Using VASP 6.6.1 with G0W0@PBEsol, the band gaps were calculated for 13 crystals that contain indium. The table shows the results. The crystal structures were relaxed beforehand with r2SCAN, a different method from the one used for these values. Mean atomic masses come straight from the formula, not from the calculations.

```
crystal,mean atomic mass (u),band gap (eV)
Al5InN6 (P4/mmm),28,3.50
Sc2AlInO6 (R3),33,5.50
InCuSi2O6 (R3),33,1.89
Sc3AlInN5 (Cm),35,2.31
InHO2 (Pmn2_1),37,3.39
Be2InCuS4 (I-42m),41,2.55
YScInN3 (I4mm),48,1.47
ScGaIn2N4 (Cm),50,1.69
AlGaIn2As4 (Cm),78,0.87
Al3InSb4 (P-43m),85,1.31
InTlS2 (I4/mcm),96,1.63
InTlS2 (R-3m),96,1.20
InAu (CsCl type),156,0.00
```

Of all the crystals listed, Sc2AlInO6 has the largest band gap (5.50 eV) and InAu the smallest (0.00 eV). A larger band gap mostly goes with a lower mean atomic mass in this table. InHO2 goes against this tendency. Its band gap is larger than that of InCuSi2O6 (3.39 eV against 1.89 eV), yet its mean atomic mass, 37 u, is higher than the 33 u of InCuSi2O6.

Calculations of this kind do not show whether all of these crystals can be made, and some of them exist only on paper.